Calculations with PBEsol in VASP provided the volume per atom, formation energy, density and minimum direct gap of the 12 crystals of three elements collected in the following table.

```
crystal   structure  volume per atom (Å³)  formation energy (eV/atom)  density (g/cm³)  minimum direct gap (eV)
K5AuAs2    P6_3/mmc                 33.63                      -0.421              3.3                     0.43
Zr3TiSe8       Pmm2                 25.66                      -1.146              5.1                     0.50
Si7Ge8Sn         Pm                 22.04                       0.041              4.2                     0.23
Si10GeSn         Cm                 21.28                       0.051              3.1                     0.23
HfMoO5         I4mm                 18.97                      -2.530              4.4                     0.93
PtPb4O6        R-3c                 16.24                      -0.929             10.4                     0.30
Mg3AsN         Pnma                 14.89                      -0.804              3.6                     1.48
Nb2PbO6          R3                 13.46                      -2.480              6.7                     2.73
MgV2O6         C2/m                 13.16                      -2.527              3.1                     2.68
ScBiO3         Pnma                 12.94                      -2.460              7.7                     2.81
TiTeO4         Cmmm                 12.15                      -1.990              5.5                     0.87
Mg3BeO4       I-42m                 10.47                      -2.654              2.9                     3.90
```

In the present set, the density offers no clear indication of the volume per atom. In terms of atomic quantities, the density is the mean atomic mass divided by the volume per atom, and the factor 1.6605 converts u per Å³ into g/cm³. A comparison of averages gives a mean density of 3.2 g/cm³ for the 3 crystals that contain magnesium, against 5.6 g/cm³ for all other entries.